Density and volume per atom of crystals of two elements, computed values

The density and volume per atom of the 11 crystals of two elements in the following table are calculated values, obtained with MACE-MPA-0 as implemented in MACE 0.3.16. The mean atomic mass listed in the table is not a result of the calculations but follows directly from the chemical formula.

```
crystal   structure  density (g/cm³)  mean atomic mass (u)  volume per atom (Å³)
SiO2         P6_422             2.38                 20.03                13.984
Al3Cu          Cmmm             4.00                 36.12                15.012
ScV       CsCl type             4.09                 47.95                19.473
MnS            R-3m             4.31                 43.50                16.750
Si3Ge13        P3m1             4.67                 64.28                22.866
SiGe7          Pmm2             4.84                 67.06                23.014
NbSi2        P6_422             5.62                 49.69                14.680
PtSi      rock salt            11.55                111.58                16.037
PtGe          P2_13            13.40                133.86                16.589
LiAu3    Cu3Au type            14.65                149.46                16.945
Re3B           Cmcm            18.72                142.36                12.625
```

The density ranges from 2.38 g/cm³ for SiO2 up to 18.72 g/cm³ for Re3B. There is a general tendency for the mean atomic mass to be higher in crystals whose density is higher.

MnS and ScV go against this: MnS has the higher density of the two (4.31 g/cm³ against 4.09 g/cm³), yet its mean atomic mass is lower (43.50 u against 47.95 u). Because density is mean atomic mass divided by volume per atom, the heavier atoms of ScV are more than offset by its larger volume per atom, 19.473 Å³ against 16.750 Å³ for MnS, making ScV the less dense of the two.